For 9 point defects in crystals that contain sulfur, the table gives maximum gap near the Fermi level and outward shift of the neighbours. The values come from rev-vdW-DF2 calculations run in VASP.

| crystal | crystal structure | defect | max. gap near the Fermi level (eV) | mean outward shift of neighbours (Å) |
|---|---|---|---|---|
| HfWS4 | P-6m2 | Hf vacancy, cell of 23 atoms | 0.310 | -0.042 |
| ZnPbS2 | P6_3mc | Pb-on-S antisite (4-fold site), cell of 32 atoms | 0.319 | 0.328 |
| Bi4Te3S3 | R3m | S-on-Te antisite (site 2 of 3), cell of 30 atoms | 0.355 | -0.074 |
| WMoSeS3 | P3m1 | W-on-S antisite (site 2 of 3), cell of 24 atoms | 0.374 | -0.081 |
| WSeS | P6_3mc | Se vacancy, cell of 23 atoms | 0.403 | -0.067 |
| Hf2SeS3 | P3m1 | S-on-Se antisite, cell of 24 atoms | 0.658 | -0.021 |
| WMoSe3S | P3m1 | S-on-Se antisite (site 3 of 3), cell of 24 atoms | 0.708 | -0.024 |
| Ga4Se3S | P3m1 | S-on-Se antisite (site 4 of 6), cell of 48 atoms | 0.725 | -0.055 |
| GaInS2 | P6_3mc | In-on-Ga antisite, cell of 32 atoms | 0.904 | 0.137 |

Across these crystals, knowing the outward shift of the neighbours says little about the maximum gap near the Fermi level. Of all entries, the In-on-Ga antisite in GaInS2 has the largest maximum gap near the Fermi level (0.904 eV) and the Hf vacancy in HfWS4 the smallest (0.310 eV).